## Table of density of states near the Fermi level, maximum atomic spin moment and change in volume per atom for point defects in crystals that contain chromium

The table lists the density of states near the Fermi level, maximum atomic spin moment and change in volume per atom of 9 point defects in crystals that contain chromium, calculated with PBE in the unnamed code.

```
crystal   crystal structure                      defect  DOS within 0.4 eV of the Fermi level (states/eV per atom)  max. spin moment of an atom (μB)  change in volume (%)
Cr3MoO8                  Pm                     12.5% N                                                      0.338                             2.023                  0.73
CrMo7N8                  Cm   F-doped, cell of 32 atoms                                                      0.425                             0.732                  1.71
Ti3Cr2N5               R-3m                     6.67% C                                                      0.451                             2.172                  0.47
CrN                  I4/mmm   S-doped, cell of 32 atoms                                                      0.479                             2.119                  3.16
LaCrSb3                Pbcm                     12.5% V                                                      0.568                             2.606                  0.12
NbCrW2P2               P4mm  Mn-doped, cell of 24 atoms                                                      0.592                             1.168                 -2.41
CrCo2Si             Heusler  Ga-doped, cell of 32 atoms                                                      0.637                             1.931                  0.56
CrNiTe2               P-3m1                    5.56% Sb                                                      0.700                             2.960                 -0.32
NbCrP                  Pnma  Mn-doped, cell of 24 atoms                                                      0.747                             1.809                 -0.26
```

The largest change in volume per atom belongs to S-doped CrN at 3.16 %, the smallest change in volume per atom to Mn-doped NbCrW2P2 at -2.41 %. Crystals with a larger change in volume per atom mostly have a lower density of states near the Fermi level. Compare S-doped CrN and Cr3MoO8 with 12.5% N: the change in volume per atom of S-doped CrN is larger (3.16 % against 0.73 %), but its density of states near the Fermi level is higher (0.479 states/eV per atom against 0.338 states/eV per atom).